# Crystals of space group P-6m2 that contain molybdenum: mean nearest-neighbour distance and density of states near the Fermi level

For 12 crystals of space group P-6m2 that contain molybdenum, the mean nearest-neighbour distance and density of states near the Fermi level were calculated with PBE, using GPAW. The values are given in the table below. Unlike the other columns, the mean atomic mass was not calculated but derived from the formula.

| crystal | mean nearest-neighbour distance (Å) | DOS within 0.2 eV of the Fermi level (states/eV per atom) | mean atomic mass (u) |
|---|---|---|---|
| Co3Ru3WMo | 2.60 | 0.81 | 95.0 |
| Ni4WMo3 | 2.65 | 1.01 | 88.3 |
| Co6WMo | 2.50 | 0.71 | 79.2 |
| WMoC2 | 2.20 | 0.18 | 76.0 |
| TiCu2Mo | 2.68 | 0.97 | 67.7 |
| NbNi6Mo | 2.53 | 0.72 | 67.6 |
| WMo3N4 | 2.16 | 0.37 | 66.0 |
| TaMo4CN4 | 2.19 | 0.42 | 63.3 |
| KAgMo2C2 | 2.32 | 0.63 | 60.5 |
| NbAl6Mo | 2.78 | 0.65 | 43.8 |
| AlMoC2 | 2.02 | 0.24 | 36.7 |
| Mg2MoN2F | 2.01 | 0.39 | 31.9 |

A higher density of states near the Fermi level tends to go with a larger mean nearest-neighbour distance in this table. Co3Ru3WMo and NbAl6Mo run against this tendency. Although Co3Ru3WMo has the higher density of states near the Fermi level (0.81 states/eV per atom, compared with 0.65 states/eV per atom for NbAl6Mo), its mean nearest-neighbour distance of 2.60 Å is smaller than the 2.78 Å of NbAl6Mo. Of the crystals listed, Ni4WMo3 has the highest density of states near the Fermi level, at 1.01 states/eV per atom, and WMoC2 the lowest, at 0.18 states/eV per atom.